Sheets that contain titanium, work function and density of states near the Fermi level

This table holds the calculated work function and density of states near the Fermi level of 14 sheets that contain titanium. The calculations were done in CP2K at the LDA level.

```
crystal,form,work function (eV),DOS within 0.2 eV of the Fermi level (states/eV per atom)
TiSnS4,single layer,6.39,0.17
TiMoS4,2 layers,6.28,0.55
TiS2,5 layers,5.93,0.21
TiSeS,2 layers,5.67,0.25
Ti3Se4S2,single layer,5.51,0.27
TiSe2,3 layers,5.48,0.30
ZrTiPTe2,2 layers,5.29,0.45
ZrTiSnTe6,single layer,5.28,0.41
ZrTiSn2Te8,single layer,5.28,0.45
TiTe2,"parallel, Te over Ti",5.09,0.46
TiTeSe,"turned 180°, Se over Te",5.07,0.40
ZrTiBi2Br2,single layer,4.73,0.64
Ti2Te2C,3 layers,4.63,0.95
ZrTiBr2,"turned 180°, Br over Ti",4.33,0.59
```

The highest density of states near the Fermi level in the table belongs to Ti2Te2C, with 0.95 states/eV per atom, and the lowest to TiSnS4, with 0.17 states/eV per atom. Crystals with a higher density of states near the Fermi level mostly have a smaller work function. TiMoS4 and TiTeSe go against this tendency. With a density of states near the Fermi level of 0.55 states/eV per atom, TiMoS4 is above TiTeSe (0.40 states/eV per atom), while the work function of TiMoS4, 6.28 eV, is larger than that of TiTeSe, 5.07 eV. If you take only the 5 crystals that contain sulfur, the mean density of states near the Fermi level is 0.29 states/eV per atom, compared with 0.52 states/eV per atom for the rest.